Listed here are 18 crystals of space group P4mm with their elastic constant C12, Poisson's ratio and formation energy. The values were calculated with PBEsol, using GPAW.

| crystal | C12 (GPa) | Poisson's ratio | formation energy (eV/atom) |
|---|---|---|---|
| MnAl2Mo3 | 124 | 0.29 | -0.14 |
| KNaAl2Ge2 | 48 | 0.35 | -0.19 |
| AlGaAu | 82 | 0.37 | -0.20 |
| TiTaAlW | 149 | 0.30 | -0.22 |
| TiNbAlW | 138 | 0.31 | -0.23 |
| WMoSi2Ge2 | 122 | 0.18 | -0.31 |
| TiWSi2Ge2 | 143 | 0.19 | -0.33 |
| NbAlCoRu | 189 | 0.34 | -0.42 |
| NbWSi3Ge | 148 | 0.18 | -0.44 |
| NaSr2SiI | 9 | 0.29 | -0.59 |
| Cs2Mg2SbP | 7 | 0.20 | -0.61 |
| K2Ag2TeSe | 9 | 0.30 | -0.61 |
| Al4CoRh2Ru | 139 | 0.26 | -0.85 |
| TiAlIrRu | 225 | 0.31 | -0.88 |
| MoTeO6 | 199 | 0.25 | -1.39 |
| WTeO6 | 221 | 0.25 | -1.51 |
| Ba2TiPbO6 | 87 | 0.25 | -2.47 |
| Ca2ZrTiO6 | 77 | 0.32 | -3.22 |

Among the entries, 4 crystals contain silicon. Their mean Poisson's ratio is 0.21, while that of the others is 0.29. Across the table, the formation energy does not follow the Poisson's ratio in any evident way.